Density and mean nearest-neighbour distance of crystals that contain ruthenium

The density and mean nearest-neighbour distance in this table were calculated for 15 crystals that contain ruthenium with PBEsol. The calculations were run in Quantum ESPRESSO. The column for mean atomic mass needs no calculation, since it follows from the chemical formula.

```
crystal,structure,density (g/cm³),mean nearest-neighbour distance (Å),mean atomic mass (u)
RuS2,Pnnm,6.1,2.267,55.06
Ti2FeRuO6,R3,6.0,1.936,34.86
Al6NiPt2Ru3,Cmmm,9.5,2.548,76.16
Ru5Si3,Pbam,9.6,2.419,73.70
NbRu4MoC6,P-6m2,9.3,2.139,55.43
YRu2Ge2,I4/mmm,8.4,2.574,87.26
TiNbRu2,P4/mmm,9.7,2.651,85.73
RuSi,rock salt,7.6,2.418,64.58
PdRuSi2,P2_1,8.3,2.451,65.91
LaRu3SiGe,P6_3/mmc,9.0,2.584,90.47
Cd2Ru2O7,Fd-3m,7.0,1.987,49.00
ZrNbRu2Si2,Pm,8.2,2.525,73.74
Al10Cu4Ru,R-3m,4.4,2.481,41.67
BaCaRuO4,I4mm,6.0,2.116,48.92
BaSr2Ru3O9,P4/mmm,6.9,2.118,50.65
```

The mean nearest-neighbour distance ranges from 1.936 Å for Ti2FeRuO6 to 2.651 Å for TiNbRu2. Where the mean atomic mass is higher, the mean nearest-neighbour distance is mostly larger as well. NbRu4MoC6 goes against this trend. Its mean atomic mass is higher than that of Al10Cu4Ru, 55.43 u against 41.67 u. Yet its mean nearest-neighbour distance is smaller, 2.139 Å against 2.481 Å.